**Worked example: shear modulus, Debye temperature, Poisson's ratio and longitudinal speed of sound of crystals of space group Cmme**

The table below lists the shear modulus, Debye temperature, Poisson's ratio and longitudinal speed of sound of 8 crystals of space group Cmme, all calculated with PBEsol in VASP 6.6.1.

\begin{tabular}{lrrrr}
\hline
crystal & shear modulus (GPa) & elastic Debye temperature (K) & Poisson's ratio & longitudinal speed of sound (km/s) \\
\hline
NaAgAu2O2 & 4 & 84 & 0.4720 & 2.8 \\
CuAuO & 4 & 83 & 0.4850 & 3.5 \\
NaAuO & 6 & 122 & 0.4351 & 2.8 \\
LiAuO & 11 & 155 & 0.4276 & 3.1 \\
Mg3SbAs & 24 & 297 & 0.2713 & 4.7 \\
Mg3AsP & 36 & 432 & 0.2348 & 6.3 \\
Al2CoCu & 93 & 564 & 0.2564 & 6.9 \\
WMoSi4 & 195 & 676 & 0.1652 & 7.7 \\
\hline
\end{tabular}

Among the crystals, 4 contain oxygen. Their longitudinal speed of sound averages 3.0 km/s, and that of the other crystals averages 6.4 km/s. As a rule, longitudinal speed of sound and shear modulus move together in this table. A higher longitudinal speed of sound tends to come with a higher shear modulus, though not in every case. A departure from this is found for CuAuO and NaAuO. Although the longitudinal speed of sound of CuAuO is higher (3.5 km/s versus 2.8 km/s), its shear modulus is lower (4 GPa versus 6 GPa).